The following table collects the calculated minimum optical phonon frequency and band gap of 8 crystals with the fluorite structure. The calculations were carried out in GPAW 26.7.0 at the revPBE level.

```json
[
  {"crystal": "SrF2", "min. optical phonon at Γ (cm⁻¹)": 178.23, "band gap (eV)": 6.8},
  {"crystal": "RuSi2", "min. optical phonon at Γ (cm⁻¹)": 242.48, "band gap (eV)": 0.0},
  {"crystal": "SnO2", "min. optical phonon at Γ (cm⁻¹)": 284.66, "band gap (eV)": 0.0},
  {"crystal": "ZrO2", "min. optical phonon at Γ (cm⁻¹)": 210.70, "band gap (eV)": 3.3},
  {"crystal": "CeO2", "min. optical phonon at Γ (cm⁻¹)": 242.41, "band gap (eV)": 1.8},
  {"crystal": "CdF2", "min. optical phonon at Γ (cm⁻¹)": 175.48, "band gap (eV)": 2.9},
  {"crystal": "MgF2", "min. optical phonon at Γ (cm⁻¹)": 210.90, "band gap (eV)": 6.2},
  {"crystal": "CaF2", "min. optical phonon at Γ (cm⁻¹)": 208.86, "band gap (eV)": 7.2}
]
```

The series MgF2 6.2 eV, CaF2 7.2 eV, SrF2 6.8 eV differs in one element only, taken from successive periods of the same group. The band gap is not monotonic along it. The minimum optical phonon frequency and the band gap tend to move in opposite directions across the table. A counterexample is provided by MgF2 and CdF2. The minimum optical phonon frequency is 210.90 cm⁻¹ for MgF2 and 175.48 cm⁻¹ for CdF2, so that of MgF2 is higher. The band gap is 6.2 eV for MgF2 and 2.9 eV for CdF2, so that of MgF2 is larger. The mean band gap is 5.8 eV over the 4 crystals that contain fluorine and 1.3 eV over the remaining ones.